**Work function and mean nearest-neighbour distance of films that contain cadmium**

Below are work function and mean nearest-neighbour distance of 10 films that contain cadmium. We calculated them with VASP at the PBEsol level.

| crystal | crystal structure | film | work function (eV) | mean nearest-neighbour distance (Å) |
|---|---|---|---|---|
| ScCd3(0001) | – | 10 Å, Cd at the surface | 4.010 | 3.00 |
| MgCdAg2(110) | Heusler | 4.7 Å | 4.036 | 2.82 |
| NaCd(010) | Pmmn | 5.2 Å | 3.078 | 3.08 |
| Hf4CdPt(100) | C2/m | 16.9 Å | 4.160 | 2.87 |
| EuCd2Sb2(10-11) | – | 7 Å, Eu at the surface | 3.806 | 2.94 |
| Cd3Ni(111) | Cu3Au type | 4.7 Å | 4.268 | 2.70 |
| Cd2Sn(001) | – | 7 Å, Cd at the surface | 4.240 | 3.15 |
| Cd3Au3Si2Sn4(10-10) | – | 12 Å, Si at the surface | 4.484 | 2.72 |
| CdS(110) | rock salt | 17.2 Å | 5.108 | 2.64 |
| Mg2ZnCdS4(11-20) | R-3m | 5.5 Å | 4.696 | 2.50 |

The largest work function in the table belongs to CdS(110), at 5.108 eV. The smallest belongs to NaCd(010), at 3.078 eV. In this table, the mean nearest-neighbour distance tends to drop as the work function rises. Compare Cd2Sn(001) (work function 4.240 eV, mean nearest-neighbour distance 3.15 Å) with EuCd2Sb2(10-11) (work function 3.806 eV, mean nearest-neighbour distance 2.94 Å). Here the crystal with the larger work function has the larger mean nearest-neighbour distance.